# Volume per atom and bulk modulus computed for crystals of space group Pmmm that contain silicon

For 8 crystals of space group Pmmm that contain silicon, the table reports the volume per atom and bulk modulus, computed at the MACE-MPA-0 level in MACE 0.3.16.

```
crystal	volume per atom (Å³)	bulk modulus (GPa)
ZrTaSi2	16.84	142
Zn3Pt3Si2	14.25	160
TiSi2SnO8	9.87	214
Co2IrRuSi8	14.08	169
CoPt3Si8	15.55	149
Si3SnO8	9.23	246
SiGeSnPbO8	11.36	180
Fe3NiSi8	13.25	152
```

Si3SnO8 shows the highest bulk modulus in the set, 246 GPa, while ZrTaSi2 shows the lowest, 142 GPa. In general, a larger volume per atom is accompanied by a lower bulk modulus, with some exceptions. One case that departs from this is Zn3Pt3Si2, whose volume per atom of 14.25 Å³ exceeds the 13.25 Å³ of Fe3NiSi8, while its bulk modulus of 160 GPa is higher than the 152 GPa of Fe3NiSi8.